Computed minimum direct gap and mean nearest-neighbour distance of sheets that contain sulfur

For 10 sheets that contain sulfur, the minimum direct gap and mean nearest-neighbour distance listed in the table are results of calculations carried out with VASP 6.6.1 at the rVV10 level.

| crystal | form | minimum direct gap (eV) | mean nearest-neighbour distance (Å) |
|---|---|---|---|
| GeBi2Te2S2 | single layer | 1.011 | 2.8902 |
| Sn2SeS3 | single layer | 0.991 | 2.6446 |
| Zr2SeS3 | single layer | 0.889 | 2.6050 |
| Hf2SeS3 | 2 layers | 0.954 | 2.5858 |
| Hf4SeS7 | single layer | 1.141 | 2.5750 |
| MoSeS | single layer | 1.512 | 2.4845 |
| ZrS3 | single layer | 1.252 | 2.3651 |
| SiS2 | turned 180°, S over S | 1.786 | 2.3364 |
| TiS3 | 3 layers | 0.320 | 2.2703 |
| SiS | 2 layers | 0.258 | 2.1783 |

At one end of the range of minimum direct gaps stands SiS2 with 1.786 eV, at the other SiS with 0.258 eV. No consistent connection between the mean nearest-neighbour distance and the minimum direct gap emerges from these data.